Listed below are 13 films with (11-20) faces together with their band gap, electron affinity and ionisation energy. These values were obtained from calculations with PBEsol+D3 performed in GPAW 26.7.0. The atomic positions and cell shapes were taken from an earlier relaxation with PBEsol.

\begin{tabular}{lrrrrr}
\hline
crystal & crystal structure & film & band gap (eV) & electron affinity (eV) & ionisation energy (eV) \\
\hline
BeO(11-20) & wurtzite & 4.0 Å & 6.0 & 0.7 & 6.6 \\
Zn2Cd2TeS3(11-20) & P3m1 & 4.0 Å & 2.8 & 3.2 & 6.0 \\
AlGaPN(11-20) & P3m1 & 3.5 Å & 2.5 & 3.2 & 5.7 \\
AlGaAsN(11-20) & P3m1 & 3.6 Å & 2.3 & 3.3 & 5.5 \\
Ga3AsP2(11-20) & P3m1 & 3.9 Å & 1.7 & 3.8 & 5.5 \\
Cd2PI(11-20) & P3m1 & 6.5 Å & 1.5 & 3.9 & 5.4 \\
Ga2InP3(11-20) & P3m1 & 7.9 Å & 1.2 & 4.1 & 5.3 \\
Al2PN(11-20) & P3m1 & 6.9 Å & 1.5 & 3.8 & 5.3 \\
Cd2HgTe2Se(11-20) & P3m1 & 9.0 Å & 1.1 & 4.2 & 5.3 \\
AlGaInAs3(11-20) & P3m1 & 8.2 Å & 1.0 & 4.1 & 5.1 \\
Ga3SbAsP(11-20) & P3m1 & 4.1 Å & 1.5 & 3.6 & 5.1 \\
In2SbAs(11-20) & R3m & 4.5 Å & 1.3 & 3.5 & 4.9 \\
In2BAs3(11-20) & P3m1 & 8.0 Å & 0.7 & 4.1 & 4.8 \\
\hline
\end{tabular}

The electron affinity and the band gap tended to move in opposite directions: where the electron affinity was larger, the band gap was usually smaller. A comparison of Ga3AsP2(11-20) and In2SbAs(11-20) gave a contrary result: Ga3AsP2(11-20) had a larger electron affinity (3.8 eV, against 3.5 eV for In2SbAs(11-20)), but its band gap was larger (1.7 eV, against 1.3 eV). The electron affinity ranged from 0.7 eV for BeO(11-20) to 4.2 eV for Cd2HgTe2Se(11-20).